Computed minimum direct gaps in crystals that contain lead

This table gives calculated values of the minimum direct gaps for 12 crystals that contain lead. The calculations used revPBE as implemented in Quantum ESPRESSO 7.5. The crystal structures had been relaxed with PBE before these calculations. The mean atomic mass in the table is not a result of the calculations but follows directly from the chemical formula.

| crystal | mean atomic mass (u) | minimum direct gap (eV) |
|---|---|---|
| CdPbS2 (R3m) | 96 | 1.610 |
| ScTaPb2O6 (Fm-3m) | 74 | 2.685 |
| ZrTiPb2O6 (P4mm) | 65 | 2.487 |
| HfTiPb2O6 (P4mm) | 74 | 2.207 |
| HfSn2Pb3O9 (P4/mmm) | 79 | 2.123 |
| ScTaPb2O6 (Amm2) | 74 | 3.029 |
| Si3Pb2C5 (C2) | 56 | 2.053 |
| TaPb2BiO6 (Amm2) | 90 | 2.129 |
| HfTi2Pb3O9 (P4/mmm) | 69 | 1.733 |
| Mg2Pb4SeS5 (P3m1) | 93 | 1.744 |
| TiSnPb2O6 (P4mm) | 68 | 2.418 |
| Cu2PbO2 (C2/c) | 73 | 0.830 |

In this table, the minimum direct gap and the mean atomic mass show no clear relation to each other. Taking the 3 crystals that contain tantalum as a group, their mean minimum direct gap is 2.614 eV. The remaining crystals average 1.912 eV.